# Outward shift of the neighbours, defect formation energy and maximum shift of a host atom of point defects in crystals that contain lithium

For 10 point defects in crystals that contain lithium, we calculated the outward shift of the neighbours, defect formation energy and maximum shift of a host atom with PET-OMat-S in UPET, and the results are collected in the table below.

<table>
<tr><th>crystal</th><th>crystal structure</th><th>defect</th><th>mean outward shift of neighbours (Å)</th><th>defect formation energy (eV)</th><th>max. shift of a host atom (Å)</th></tr>
<tr><td>Li2MnCl4</td><td>I4/mmm</td><td>Cl vacancy (5-fold site), cell of 27 atoms</td><td>0.230</td><td>3.83</td><td>0.27</td></tr>
<tr><td>Li2AgSn</td><td>Heusler</td><td>Ag-on-Sn antisite, cell of 32 atoms</td><td>-0.053</td><td>0.26</td><td>0.05</td></tr>
<tr><td>Li2ReCl6</td><td>–</td><td>Re vacancy, sheet, cell of 35 atoms</td><td>0.507</td><td>5.96</td><td>0.58</td></tr>
<tr><td>LiInTe2</td><td>P3m1</td><td>Li-on-In antisite, cell of 36 atoms</td><td>-0.043</td><td>0.36</td><td>0.19</td></tr>
<tr><td>Li2TaNbO6</td><td>R3</td><td>Li-on-Nb antisite, cell of 40 atoms</td><td>0.084</td><td>11.21</td><td>0.28</td></tr>
<tr><td>LiIn2CuSe4</td><td>I-4</td><td>Se vacancy, cell of 31 atoms</td><td>0.020</td><td>1.93</td><td>0.61</td></tr>
<tr><td>Li4PbSe2I2</td><td>P4/mmm</td><td>Pb-on-Se antisite, cell of 36 atoms</td><td>0.190</td><td>4.08</td><td>1.50</td></tr>
<tr><td>CaLiN</td><td>Pnma</td><td>Ca-on-Li antisite, cell of 24 atoms</td><td>0.094</td><td>1.41</td><td>0.22</td></tr>
<tr><td>LiGaPd2</td><td>Heusler</td><td>Pd-on-Li antisite, cell of 32 atoms</td><td>0.072</td><td>0.89</td><td>0.07</td></tr>
<tr><td>LiTiO2</td><td>I4_1/amd</td><td>Li-on-Ti antisite, cell of 32 atoms</td><td>0.054</td><td>0.17</td><td>0.15</td></tr>
</table>

Among the crystals listed, the largest maximum shift of a host atom is found for the Pb-on-Se antisite in Li4PbSe2I2, at 1.50 Å, while the Ag-on-Sn antisite in Li2AgSn has the smallest, at 0.05 Å. Crystals with a higher defect formation energy tend to have a larger maximum shift of a host atom as well. Exceptions do occur. The Li-on-Nb antisite in Li2TaNbO6 has a higher defect formation energy than the Se vacancy in LiIn2CuSe4 (11.21 eV against 1.93 eV), yet its maximum shift of a host atom is smaller (0.28 Å against 0.61 Å).

For the neutral defects studied, energies are given relative to the pure elements, with which atoms are exchanged.